**Table of crystals of space group I2_12_12_1 that contain oxygen with density, minimum direct gap and lattice parameter a**

The following table holds density, minimum direct gap and lattice parameter a of 7 crystals of space group I2_12_12_1 that contain oxygen, as computed with PBEsol in VASP 6.6.1. The column of mean atomic mass comes from the chemical formula alone.

| crystal | density (g/cm³) | mean atomic mass (u) | minimum direct gap (eV) | a (Å) |
|---|---|---|---|---|
| SbNO | 4.220 | 51 | 1.3 | 5.410 |
| LaTiNO2 | 6.407 | 47 | 1.4 | 5.576 |
| LaZrNO2 | 6.599 | 55 | 2.4 | 5.849 |
| LaHfNO2 | 8.882 | 73 | 2.6 | 5.815 |
| AsNO | 3.853 | 35 | 2.9 | 4.858 |
| MgZnSiO4 | 3.804 | 26 | 3.5 | 6.514 |
| PNO | 2.676 | 20 | 5.6 | 4.475 |

The minimum direct gap is largest for PNO (5.6 eV) and smallest for SbNO (1.3 eV). The minimum direct gap and the mean atomic mass tend to move in opposite directions: a larger minimum direct gap usually comes with a lower mean atomic mass. Not every pair follows the pattern. For LaHfNO2 and SbNO, the minimum direct gaps are 2.6 eV and 1.3 eV, so LaHfNO2 has the larger minimum direct gap, yet the mean atomic masses are 73 u and 51 u, and the mean atomic mass of LaHfNO2 is the higher one.